### Memo on elastic constant C12 and elastic constant C44 of crystals of the CsCl type

For 13 crystals of the CsCl type I calculated the elastic constant C12 and elastic constant C44 with PBE in SIESTA. The results are in the table that follows.

```
crystal  C12 (GPa)  C44 (GPa)
CsAu          8.26       9.90
CsBr          9.86       7.10
LiAu         62.70      48.47
LuHg         65.03      44.06
CdAg         91.49      62.59
ZrRu        112.62      68.95
HfRu        114.52      78.17
TiRu        115.55      89.78
TiCo        122.84      66.10
AlPd        126.85      81.80
GaNi        155.23      91.63
ZnNi        172.95     125.33
TiPt        208.56      56.11
```

In general, a higher elastic constant C44 goes with a higher elastic constant C12 in this set, with some exceptions. Not every crystal fits. Compared with TiPt, TiRu has a higher elastic constant C44 (89.78 GPa versus 56.11 GPa) but a lower elastic constant C12 (115.55 GPa versus 208.56 GPa). I find the highest elastic constant C44 for ZnNi, 125.33 GPa, and the lowest elastic constant C44 for CsBr, 7.10 GPa.